# Computed maximum shift of a host atom and outward shift of the neighbours of oxygen vacancies

For 8 oxygen vacancies, the table gives the maximum shift of a host atom and outward shift of the neighbours as calculated with LDA. The calculations were run in the unnamed plane-wave code.

```
crystal,crystal structure,defect,max. shift of a host atom (Å),mean outward shift of neighbours (Å)
Hf2TiNbO8,C2/m,"O vacancy (next to 1 Hf, 1 Nb and 1 Ti), cell of 35 atoms",0.196,-0.110
InGaZnO4,R3m,"O vacancy (next to 1 Ga and 3 In), cell of 27 atoms",0.105,-0.015
GaCuGe2O6,R3,"O vacancy (4-fold site), cell of 39 atoms",0.757,-0.204
Sr2HfSnO6,C2/m,"O vacancy (3-fold site), cell of 29 atoms",0.431,-0.144
Y2O3,R-3c,"O vacancy, cell of 29 atoms",0.095,0.057
HfMnO3,R3c,"O vacancy, cell of 39 atoms",0.102,-0.056
La2O3,C2/m,"O vacancy (4-fold site), −2.4% biaxial strain in the (10-10) plane, cell of 29 atoms",0.105,0.064
Ti2NbVO8,Cm,"O vacancy (next to 2 Nb and 1 Ti), cell of 35 atoms",0.154,-0.031
```

The smallest outward shift of the neighbours belongs to the O vacancy in GaCuGe2O6, at -0.204 Å. The largest belongs to the O vacancy in La2O3, at 0.064 Å. Crystals with a larger maximum shift of a host atom mostly have a smaller outward shift of the neighbours. Compare the O vacancy in InGaZnO4 and the O vacancy in HfMnO3: the maximum shift of a host atom is larger for the O vacancy in InGaZnO4 (0.105 Å, against 0.102 Å), but the outward shift of the neighbours is larger (-0.015 Å, against -0.056 Å).